Minimum optical phonon frequency and volume per atom for a set of crystals of space group P4mm that contain oxygen

The following values of minimum optical phonon frequency and volume per atom were calculated for 16 crystals of space group P4mm that contain oxygen with SevenNet-0, using SevenNet. No calculation is involved in the mean atomic mass, which is determined by the formula.

| crystal | min. optical phonon at Γ (cm⁻¹) | volume per atom (Å³) | mean atomic mass (u) |
|---|---|---|---|
| HfSnPb2O6 | -56.37 | 14.385 | 80.8 |
| CrIrBi2O6 | -137.17 | 12.978 | 75.8 |
| ZrSnPb2O6 | -58.29 | 14.706 | 72.0 |
| TiSnPb2O6 | 29.19 | 14.916 | 67.7 |
| SrSn2PbO6 | -69.72 | 14.091 | 62.8 |
| BaZrNbPbO6 | -38.86 | 14.732 | 62.5 |
| Sr2SnPbO6 | 38.71 | 14.988 | 59.7 |
| HfTi2Sn3O9 | -46.27 | 13.933 | 51.6 |
| ZrHfGe2O6 | -262.56 | 14.202 | 51.1 |
| SrYCuAgO5 | 47.99 | 13.881 | 47.5 |
| WMoO6 | -66.41 | 14.529 | 47.0 |
| RuWMoO9 | -191.88 | 14.256 | 43.7 |
| NbWMoO9 | -225.41 | 14.970 | 43.1 |
| K3TaNb2O9 | -109.46 | 13.477 | 41.9 |
| CrMoO6 | -195.77 | 14.886 | 30.5 |
| MgTiO3 | 51.00 | 12.984 | 24.0 |

- The highest minimum optical phonon frequency in the table belongs to MgTiO3, at 51.00 cm⁻¹. The lowest minimum optical phonon frequency belongs to ZrHfGe2O6, at -262.56 cm⁻¹.
- The minimum optical phonon frequency and the mean atomic mass show no clear relation in this table.
- For the 4 crystals that contain molybdenum, the mean minimum optical phonon frequency is -169.87 cm⁻¹. For the remaining crystals it is -50.98 cm⁻¹.

In the table of phonon frequencies, a negative value represents an imaginary frequency, which indicates that the structure is not stable in this form. Whether every crystal listed here can be synthesized is not shown by calculations of this kind. Some are known only as hypothetical structures.